## Calculated band gaps for crystals that contain gallium

For 11 crystals that contain gallium, the band gaps below were calculated with GLLB-SC in GPAW 26.7.0. Crystal structures come from a prior relaxation with LDA. The column for mean atomic mass is derived from the formula alone.

| crystal | mean atomic mass (u) | band gap (eV) |
|---|---|---|
| AlGa3Sb4 (Amm2) | 90.4 | 0.7 |
| Ga2InAs3 (Imm2) | 79.8 | 0.7 |
| Al3GaSb4 (P-4m2) | 79.7 | 1.5 |
| GaAlAs2 (P-4m2) | 61.6 | 1.9 |
| GaAlAs2 (Cm) | 61.6 | 2.0 |
| GaAlAs2 (Pmc2_1) | 61.6 | 1.9 |
| Ga2AsP (F-43m) | 61.3 | 2.0 |
| GaInO3 (P6_3/mmc) | 46.5 | 3.8 |
| Sc3GaIn2N6 (C2/m) | 43.2 | 1.5 |
| GaAlP2 (P3m1) | 39.7 | 2.5 |
| GaPO4 (P3_121) | 27.4 | 8.2 |

Band gap and mean atomic mass mostly move in opposite directions here. One exception: GaAlAs2 (Cm) has a larger band gap than Sc3GaIn2N6 (2.0 eV against 1.5 eV), while its mean atomic mass is higher (61.6 u against 43.2 u). Mean band gap: 4.2 eV for the 3 crystals that contain phosphorus, 1.8 eV for the rest.